**Crystals of space group P4/mmm, calculated density of states near the Fermi level and mean nearest-neighbour distance**

This table holds calculated density of states near the Fermi level and mean nearest-neighbour distance for 8 crystals of space group P4/mmm. The method was optB88-vdW, and the program was SIESTA.

```
crystal    DOS within 0.2 eV of the Fermi level (states/eV per atom)  mean nearest-neighbour distance (Å)
TiTaIr2                                                          0.6                               2.7073
Zr2TeN                                                           0.8                               2.7017
MnGa                                                             0.5                               2.6500
Zr2SeN                                                           0.6                               2.5642
Zr2SN                                                            0.5                               2.4763
Sr2TiBiO6                                                        0.1                               2.1856
Ba2TiTaO6                                                        0.2                               2.1845
Ba2TaIrO6                                                        0.3                               2.1781
```

In most cases, where the mean nearest-neighbour distance is larger, the density of states near the Fermi level is higher. The trend fails for Sr2TiBiO6 against Ba2TaIrO6. Mean nearest-neighbour distance: 2.1856 Å and 2.1781 Å. Density of states near the Fermi level: 0.1 states/eV per atom and 0.3 states/eV per atom. The density of states near the Fermi level of Sr2TiBiO6 is lower despite the larger mean nearest-neighbour distance.